### Results for crystals of space group Cm: effective hole mass and band gap

I have now computed effective hole mass and band gap for 16 crystals of space group Cm with LDA, running SIESTA, and the results are collected in the following table. Before these calculations, the structures had been relaxed with r2SCAN. The mean atomic mass in the table is not a calculated result. It follows directly from the formula of each crystal.

```
crystal     mean atomic mass (u)  hole mass (mₑ)  band gap (eV)
Cd6Te5Se                  115.95            0.12          0.373
Ge2PbTe2Se                114.44            0.28          0.460
Cd6Te4SeS                 107.99            0.13          0.391
MgCd4Te4S                 101.64            0.19          0.761
Ge8Te5Se3                  91.00            0.30          0.309
ZrHfN2O                    62.75            0.84          1.693
Mg6Se5S                    47.73            0.61          2.629
Ga3InN4                    47.50            0.35          1.063
Mg2GeSnO4                  37.99            0.67          1.742
Sc3InO6                    34.57            2.52          3.356
Si7Ge                      33.65            0.20          0.469
Al2GaInO6                  33.45            4.60          2.078
Sc2AlInO6                  32.77            2.92          3.366
GaAlN2                     31.18            0.58          3.102
Y2Al3BN6                   29.47            1.09          2.006
B6P5N                      19.48            0.32          1.227
```

The band gap ranges from 0.309 eV for Ge8Te5Se3 to 3.366 eV for Sc2AlInO6. Broadly, a crystal with a larger band gap also has a larger effective hole mass in these results. The trend does not hold for MgCd4Te4S and Ge8Te5Se3. Although the band gap of MgCd4Te4S is larger (0.761 eV compared with 0.309 eV), its effective hole mass of 0.19 mₑ is smaller than the 0.30 mₑ of Ge8Te5Se3. The mean band gap differs between the two groups, at 0.459 eV for the 5 crystals that contain tellurium and 2.066 eV for all others.